Results for crystals of space group R-3: volume per atom and band gap

Using SIESTA with WC, we computed the volume per atom and band gap of 10 crystals of space group R-3. The table gives the values. The mean atomic mass was not a result of the calculations. It follows from the formula.

```
crystal,volume per atom (Å³),mean atomic mass (u),band gap (eV)
Li2NbSbO6,10.8,32.5,2.4
ZnGeH6,10.5,18.0,0.0
TiZnO3,10.3,32.2,3.1
Na2TaNbO6,11.9,41.6,2.2
Li8PbO6,9.5,23.9,2.2
BaSnB2O6,13.0,37.4,3.5
TaNbH2O6,8.9,37.2,2.0
ZnSnF6,13.1,37.3,3.7
Ba2BiSbO6,15.9,70.1,1.6
Sn,30.7,118.7,0.0
```

Of the crystals in the table, Sn had the largest volume per atom (30.7 Å³) and TaNbH2O6 the smallest volume per atom (8.9 Å³). In most cases, the crystals with the higher mean atomic mass also showed the larger volume per atom.

An exception to this was found in TaNbH2O6 compared with ZnGeH6: 37.2 u against 18.0 u for the mean atomic mass, which is higher for TaNbH2O6, but 8.9 Å³ against 10.5 Å³ for the volume per atom, which is smaller for TaNbH2O6. The trend also failed for Na2TaNbO6 and ZnSnF6. Although Na2TaNbO6 had a higher mean atomic mass than ZnSnF6 (41.6 u vs. 37.3 u), the volume per atom of Na2TaNbO6 (11.9 Å³) was smaller than that of ZnSnF6 (13.1 Å³). The mean volume per atom was 18.9 Å³ among the 3 crystals that contain tin and 11.1 Å³ among the rest.